Table lists 15 crystals that contain gallium with band gaps, calculated with PW91 in SIESTA 5.4.2. Structures relaxed beforehand with PBE. Note on mean atomic mass: derived from the formula only.

| crystal | band gap (eV) | mean atomic mass (u) |
|---|---|---|
| GaInTeSe (Fmmm) | 0.0 | 97.78 |
| AlGaAsN (P3m1) | 0.0 | 46.41 |
| GaFe2Co (Heusler) | 0.0 | 60.09 |
| GaTlTeSe (P4/mbm) | 0.6 | 120.17 |
| YScGaN3 (P3m1) | 0.8 | 40.93 |
| AlGaIn2P4 (Pm) | 0.9 | 56.28 |
| MnGa2S4 (I-4) | 1.2 | 46.09 |
| Ga2CdS4 (I-4) | 2.2 | 54.30 |
| ZnGa2S4 (I-4) | 2.3 | 47.58 |
| YAlGaN3 (P2_1) | 2.5 | 37.94 |
| GaAlN2 (P3m1) | 2.6 | 31.18 |
| ScAl2GaN4 (Pm) | 3.2 | 28.08 |
| LiGaO2 (Pna2_1) | 3.2 | 27.17 |
| LaGaO3 (R-3c) | 3.3 | 51.33 |
| Sc2AlGaO6 (R3) | 4.4 | 28.26 |

Mean band gap: 3.6 eV for the 3 crystals that contain oxygen, 1.4 eV for the others. Where the band gap is larger, the mean atomic mass is mostly lower. Counterexample: band gap of AlGaIn2P4 is larger than that of AlGaAsN (0.9 eV, 0.0 eV), yet the mean atomic mass of AlGaIn2P4 is higher (56.28 u, 46.41 u). LaGaO3 and YScGaN3 also go against the trend: LaGaO3 has the larger band gap (3.3 eV vs. 0.8 eV), but its mean atomic mass is higher (51.33 u vs. 40.93 u).